## Crystals of three elements: calculated longitudinal speed of sound, bulk modulus and birefringence

Using VASP at the PBEsol level, the longitudinal speed of sound, bulk modulus and birefringence were computed for 8 crystals of three elements, and the table below reports them.

```
crystal      structure  longitudinal speed of sound (km/s)  bulk modulus (GPa)  birefringence, extraordinary less ordinary index
AlGa2N3          I-4m2                                8.07                 193                                           -0.0080
Ba3CdF8          Pm-3m                                4.35                  71                                            0.0000
BeMoO4           F-43m                                7.14                  85                                            0.0000
HfNiSn    half-Heusler                                4.84                 139                                            0.0000
Cs2IBr         Heusler                                2.24                  14                                            0.0000
Ag3BrCl2        I4/mmm                                3.27                  55                                            0.0062
Sr2MgS3          P-3m1                                5.46                  60                                            0.0120
SrZrO3          P4/mbm                                7.18                 155                                            0.0171
```

Comparing the columns shows that a higher bulk modulus mostly accompanies a higher longitudinal speed of sound, even if the pattern has exceptions. A counterexample appears with BeMoO4 and HfNiSn: with 7.14 km/s against 4.84 km/s, BeMoO4 has the higher longitudinal speed of sound, and still its bulk modulus is lower, at 85 GPa compared with 139 GPa.